Using VASP 6.6.1 with PBE, we calculated the band gap, mean nearest-neighbour distance, ionisation energy and electron affinity of 8 films that contain chlorine, and the results are collected in the table.

```
crystal	crystal structure	film	band gap (eV)	mean nearest-neighbour distance (Å)	ionisation energy (eV)	electron affinity (eV)
KCl(110)	–	8 Å, K at the surface	4.1	3.2867	5.5	1.40
CsNaCl2(11-20)	R-3m	11.1 Å	4.2	2.9339	5.6	1.44
CsAg2Cl3(001)	–	11 Å, Ag at the surface	1.4	2.9131	7.0	5.62
Ag2BrCl(11-20)	R-3m	6.1 Å	0.7	2.7750	5.6	4.82
NaAgCl2(110)	–	8 Å, Ag at the surface	2.3	2.6802	6.6	4.36
Mg2PCl(11-20)	P3m1	9.9 Å	1.5	2.4909	5.0	3.55
CaClF(11-20)	P6_3/mmc	5.9 Å	4.8	2.3808	6.7	1.88
CuCl(11-20)	wurtzite	5.7 Å	2.2	2.2402	5.5	3.38
```

Crystals with a larger band gap mostly have a smaller electron affinity, though there are exceptions. CaClF(11-20) and KCl(110) run against this tendency: CaClF(11-20) has the larger band gap of the two (4.8 eV against 4.1 eV), yet its electron affinity is larger (1.88 eV against 1.40 eV). CaClF(11-20) has the largest band gap in the table, at 4.8 eV, and Ag2BrCl(11-20) the smallest, at 0.7 eV.